**Calculated minimum direct gaps for crystals of space group C2/m**

Entries: 13 crystals of space group C2/m. Columns: minimum direct gaps, as calculated with PBEsol in FLEUR MaX-R8.1. The crystal structures had been relaxed with HSE06 before these calculations. Only the mean atomic mass is not computed here. It is derived from the formula.

```
crystal    minimum direct gap (eV)  mean atomic mass (u)
Sc2Se3                        0.91                  65.4
Sr2CuAuO4                     1.28                  62.5
Sr2AgAuO4                     1.55                  68.0
KTlO                          1.64                  86.5
Ba2TaBiO6                     2.49                  76.1
Ba2Sn3O8                      2.81                  58.4
Ta2O5                         3.42                  63.1
Ba2YTaO6                      3.57                  64.1
Ba2LaTaO6                     3.72                  69.1
Lu2ScAlO6                     3.83                  51.8
Sc2O3                         3.93                  27.6
La2ScAlO6                     4.04                  44.6
SiO2                          6.02                  20.0
```

The minimum direct gap is largest for SiO2 and smallest for Sc2Se3, at 6.02 eV and 0.91 eV. Where the minimum direct gap is larger, the mean atomic mass is lower in most cases. The comparison between Ba2LaTaO6 and Sr2CuAuO4 breaks the pattern. The minimum direct gap is 3.72 eV for Ba2LaTaO6 and 1.28 eV for Sr2CuAuO4, but the mean atomic mass of Ba2LaTaO6, 69.1 u, is higher than the 62.5 u found for Sr2CuAuO4.